The table lists minimum direct gap, ionisation energy and electron affinity for 15 films with (10-10) faces, calculated with r2SCAN in the unnamed plane-wave code.

```
crystal                 crystal structure                    film  minimum direct gap (eV)  ionisation energy (eV)  electron affinity (eV)
KBiS2(10-10)                         R-3m                   7.2 Å                     0.32                   4.506                    4.18
AlN(10-10)                       wurtzite                  13.5 Å                     3.35                   5.798                    2.56
MgCd5SeS5(10-10)                     P31m                   6.2 Å                     2.59                   6.313                    3.73
CdSe(10-10)                      wurtzite                   7.6 Å                     1.74                   5.960                    4.22
ScGaN2(10-10)                        R-3m                   5.4 Å                     1.19                   3.623                    2.44
ZnS(10-10)                         P6_3mc                  11.1 Å                     1.46                   5.349                    3.89
Al2Ga2In2Sb3As3(10-10)                  –  7 Å, Sb at the surface                     0.44                   4.201                    3.77
SiC(10-10)                       wurtzite        16.0 Å, H-capped                     3.37                   5.099                    2.20
GaAs(10-10)                      wurtzite                  17.5 Å                     1.18                   5.082                    3.90
SiSn(10-10)                      wurtzite        11.0 Å, H-capped                     1.02                   4.588                    3.57
CsIBr2(10-10)                        R-3m                   7.4 Å                     2.12                   6.167                    4.06
Sc2InN3(10-10)                      P-3m1                  11.2 Å                     0.53                   3.732                    3.27
MgTe(10-10)                     NiAs type                  10.9 Å                     2.12                   5.938                    4.06
Mg2CdO3(10-10)                      P-3m1                   5.4 Å                     0.37                   2.685                    2.36
SrCa2F6(10-10)                      P-3m1                   6.8 Å                     6.81                   7.888                    1.15
```

A larger minimum direct gap generally goes with a higher ionisation energy here, though not in every case. SiC(10-10) and CdSe(10-10) go against this: SiC(10-10) has the larger minimum direct gap (3.37 eV against 1.74 eV) but the lower ionisation energy (5.099 eV against 5.960 eV). A further exception is ScGaN2(10-10) versus KBiS2(10-10). Despite the larger minimum direct gap of ScGaN2(10-10), 1.19 eV against 0.32 eV, its ionisation energy is lower, 3.623 eV against 4.506 eV. Of all entries, SrCa2F6(10-10) has the largest minimum direct gap, 6.81 eV, and KBiS2(10-10) the smallest minimum direct gap, 0.32 eV.